**Table of surface energy, density of states near the Fermi level and work function for films with (11-20) faces that contain carbon**

The surface energy, density of states near the Fermi level and work function in the following table are calculated values. They were obtained with PBEsol in GPAW for 8 films with (11-20) faces that contain carbon.

```
crystal	crystal structure	film	surface energy (J/m²)	DOS within 0.2 eV of the Fermi level (states/eV per atom)	work function (eV)
ZnSnTeC(11-20)	R3m	5.7 Å	0.4	0.356	4.54
NbVC2(11-20)	P-6m2	9.1 Å	3.2	0.648	3.91
Ti2AlC(11-20)	P6_3/mmc	4.6 Å	2.7	0.838	3.77
TiNbC(11-20)	P3m1	4.6 Å	3.0	0.680	3.53
TaMoCN(11-20)	P3m1	5.8 Å	2.8	0.415	3.92
W2SiC(11-20)	P-6m2	8.9 Å	2.9	0.411	4.53
TaVC(11-20)	P3m1	6.0 Å	3.7	0.994	3.64
Si3Ge3C2(11-20)	P3m1	5.0 Å	0.8	0.414	4.83
```

If you compare the surface energy and the work function column, you will see that a higher surface energy mostly goes with a smaller work function. W2SiC(11-20) and Ti2AlC(11-20) go against this tendency. The surface energy is 2.9 J/m² for W2SiC(11-20) and 2.7 J/m² for Ti2AlC(11-20), so it is higher for W2SiC(11-20), but the work function of W2SiC(11-20) is larger: 4.53 eV compared with 3.77 eV. The surface energy ranges from 0.4 J/m² for ZnSnTeC(11-20) to 3.7 J/m² for TaVC(11-20).